Each row holds one of 10 crystals that contain barium, with its density, volume per atom and band gap as calculated by PW91 in SIESTA 5.4.2. Measured band gaps are usually larger than those that PW91 gives.

\begin{tabular}{lrrr}
\hline
crystal & density (g/cm³) & volume per atom (Å³) & band gap (eV) \\
\hline
BaMoO3 (cubic perovskite) & 6.929 & 13.480 & 0.000 \\
Ba2HfReO6 (P4/mmm) & 8.696 & 14.042 & 0.000 \\
BaZn2P2 (I4/mmm) & 5.164 & 21.225 & 0.000 \\
BaSn2P2 (I4/mmm) & 5.016 & 28.911 & 0.000 \\
BaSi6 (Cmcm) & 3.547 & 20.453 & 0.000 \\
BaSbBr (Fdd2) & 4.697 & 39.946 & 0.000 \\
BaCu2S2 (I4/mmm) & 5.569 & 19.594 & 0.540 \\
Ba2ZrTiO6 (P4mm) & 5.925 & 14.287 & 2.300 \\
BaSrHfTiO6 (Cm) & 6.696 & 13.572 & 2.405 \\
BaH2 (Pnma) & 4.148 & 18.595 & 2.892 \\
\hline
\end{tabular}

- The table's highest density belongs to Ba2HfReO6 (8.696 g/cm³), its lowest to BaSi6 (3.547 g/cm³).
- Crystals with a higher density mostly have a smaller volume per atom.
- Compare BaZn2P2 with BaH2: BaZn2P2 has a higher density (5.164 g/cm³ against 4.148 g/cm³), and still its volume per atom is larger (21.225 Å³ against 18.595 Å³).
- Heavier atoms explain why BaZn2P2 outweighs BaH2 in density even with a larger volume per atom: the mean atomic mass is 66 u for BaZn2P2 and 46 u for BaH2.
- The density of BaSn2P2 (5.016 g/cm³) is higher than that of BaSi6 (3.547 g/cm³), and still the volume per atom of BaSn2P2, 28.911 Å³, is larger than the 20.453 Å³ of BaSi6. This pair also runs against the tendency.
- Although BaSn2P2 has the larger volume per atom, it is denser than BaSi6, because its atoms are heavier on average: 87 u against 44 u.
- Averaged over the 4 crystals that contain oxygen, the density comes to 7.061 g/cm³. The other crystals give a mean of 4.690 g/cm³.